## Distance to the site's neighbours, maximum gap near the Fermi level and substitution energy in bismuth-doped crystals

Here we compare distance to the site's neighbours, maximum gap near the Fermi level and substitution energy for 8 bismuth-doped crystals. The values come from calculations with PBEsol, run in VASP 6.6.1.

| crystal | crystal structure | defect | mean distance to neighbours (Å) | max. gap near the Fermi level (eV) | substitution energy (eV) |
|---|---|---|---|---|---|
| Si5Sn | I-4m2 | Bi-doped, cell of 30 atoms | 2.654 | 0.21 | 0.99 |
| SnSiO4 | Cmmm | Bi-doped, cell of 24 atoms | 2.174 | 0.95 | 3.44 |
| ZrHfO4 | Cmmm | Bi-doped, cell of 24 atoms | 2.214 | 2.52 | 7.87 |
| Mg3TeC | Pm-3m | Bi-doped, cell of 40 atoms | 3.130 | 0.60 | 1.56 |
| TiO2 | Pbcn | Bi-doped, cell of 24 atoms | 2.186 | 1.21 | 7.08 |
| Pb6Te5Se | P-3m1 | Bi-doped, cell of 36 atoms | 3.073 | 0.40 | 0.87 |
| Sr2ZnN2 | I4/mmm | Bi-doped, cell of 25 atoms | 2.692 | 0.24 | 2.96 |
| Si4SnC5 | P3m1 | Bi-doped, cell of 40 atoms | 2.214 | 0.54 | 2.98 |

Distance to the site's neighbours spans from 2.174 Å for Bi-doped SnSiO4 to 3.130 Å for Bi-doped Mg3TeC. So Bi-doped Mg3TeC has the largest distance to the site's neighbours and Bi-doped SnSiO4 the smallest distance to the site's neighbours. As a rule, a larger distance to the site's neighbours goes with a lower substitution energy. Some crystals may not follow it. Not every crystal fits. Bi-doped ZrHfO4 has a larger distance to the site's neighbours than Bi-doped SnSiO4 (2.214 Å against 2.174 Å), but a higher substitution energy (7.87 eV against 3.44 eV). Of the crystals listed, 3 contain oxygen. On average their distance to the site's neighbours is 2.191 Å, against 2.753 Å for the rest.